Crystals of space group P4/mmm with their calculated mean nearest-neighbour distance and elastic constant C44

The mean nearest-neighbour distance and elastic constant C44 of 10 crystals of space group P4/mmm are collected here. Each value is the result of a calculation with PET-OMAD-S in UPET.

| crystal | mean nearest-neighbour distance (Å) | C44 (GPa) |
|---|---|---|
| CsAg4Se3 | 2.7717 | 13.57 |
| LuYTl6 | 3.2858 | 21.52 |
| Li2InAs | 2.7533 | 30.45 |
| CaMg2SbN | 2.4068 | 54.14 |
| Ti5Ru4W | 2.6418 | 71.79 |
| Ti2CuRu | 2.6311 | 72.13 |
| TaRh | 2.7659 | 95.72 |
| Hf3TiN4 | 2.1752 | 114.85 |
| TiTaAl2 | 2.7885 | 117.83 |
| TaIr | 2.7833 | 126.05 |

The elastic constant C44 is highest for TaIr, at 126.05 GPa, and lowest for CsAg4Se3, at 13.57 GPa. The mean nearest-neighbour distance does not follow the elastic constant C44 in any consistent way here.